### Calculated substitution energy and density of states near the Fermi level of point defects in crystals that contain carbon

For 10 point defects in crystals that contain carbon, the substitution energy and density of states near the Fermi level were calculated with PBE using VASP and are given below.

| crystal | crystal structure | defect | substitution energy (eV) | DOS within 0.4 eV of the Fermi level (states/eV per atom) |
|---|---|---|---|---|
| Si8GeC7 | Pm | In-doped, cell of 32 atoms | 1.023 | 0.016 |
| Si3C2 | R-3m | N-doped, cell of 40 atoms | -0.150 | 0.186 |
| Hf4CN3 | Pm-3m | H-doped, cell of 32 atoms | 3.309 | 0.293 |
| Hf5NbCN5 | P3m1 | Ti-doped, cell of 36 atoms | 0.314 | 0.312 |
| Zr2NbMoC4 | C2/m | B-doped, cell of 32 atoms | 0.190 | 0.359 |
| TaMoCN | P3m1 | Ti-doped, cell of 32 atoms | -0.432 | 0.361 |
| NbMoCN | P3m1 | Hf-doped, cell of 36 atoms | -0.064 | 0.366 |
| Ti6CN5 | Cmmm | Mo-doped, cell of 24 atoms | 2.928 | 0.397 |
| Zr6CN3 | R3 | O-doped, cell of 40 atoms | -1.976 | 0.525 |
| W2C | P-31m | S-doped, cell of 27 atoms | 2.652 | 0.527 |

The density of states near the Fermi level does not follow the substitution energy in any clear way here. H-doped Hf4CN3 shows the highest substitution energy in the table, 3.309 eV, while O-doped Zr6CN3 shows the lowest, -1.976 eV.